## Fermi velocity and density of crystals of space group R-3m that contain aluminium

The entries in the table are the Fermi velocity and density of 7 crystals of space group R-3m that contain aluminium, computed with LAK in VASP.

```
crystal	mean Fermi velocity (×10⁵ m/s)	density (g/cm³)
ZnAl	15.65	4.89
AlCu	8.78	5.47
GaAlAs2	6.99	5.32
AlCu2Pt	6.56	10.37
AlNi	6.08	5.67
HfAlC2	4.68	8.43
AlNiCu2	4.21	7.04
```

- If the crystals are compared in pairs, the one with the higher Fermi velocity mostly has the lower density.
- The trend does not hold for AlCu2Pt and AlNiCu2. With 6.56 ×10⁵ m/s, AlCu2Pt has the higher Fermi velocity (against 4.21 ×10⁵ m/s for AlNiCu2), but its density is higher: 10.37 g/cm³ against 7.04 g/cm³.
- The density ranges from 4.89 g/cm³ for ZnAl to 10.37 g/cm³ for AlCu2Pt.